Calculated elastic constant C33, volume per atom and elastic constant C44 of crystals of three elements

Using the unnamed code, the elastic constant C33, volume per atom and elastic constant C44 were calculated at the PBE level for 10 crystals of three elements, and the values are summarised in the following table.

```
crystal             C33 (GPa)  volume per atom (Å³)  C44 (GPa)
GeSnC14 (P-42m)           584                   7.7      267.6
InCuO2 (P6_3/mmc)         303                  14.2       18.7
ScGa3C3 (P6_3/mmc)        243                  12.3      107.0
LiZnPt2 (P4/mmm)          207                  13.7       78.2
Pt2SiGe (P4/mmm)          182                  15.4       15.2
Sc4Se3O3 (R32)            150                  17.4       40.8
Eu2TeS (P4/mmm)           105                  30.4       19.6
GaIn4As5 (I-4m2)           75                  28.4       35.1
NaReO4 (I4_1/a)            40                  15.0        9.0
LiI3O8 (P-4)               35                  15.7        9.1
```

In general, the elastic constant C33 tends to be lower where the volume per atom is larger. The comparison of Sc4Se3O3 with NaReO4 runs counter to this trend. Although Sc4Se3O3 has the larger volume per atom of the two (17.4 Å³ against 15.0 Å³), its elastic constant C33 is higher (150 GPa against 40 GPa). Eu2TeS shows the largest volume per atom (30.4 Å³) and GeSnC14 the smallest (7.7 Å³).

The volumes obtained with PBE tend to be slightly larger than measured ones, so the densities are correspondingly slightly underestimated.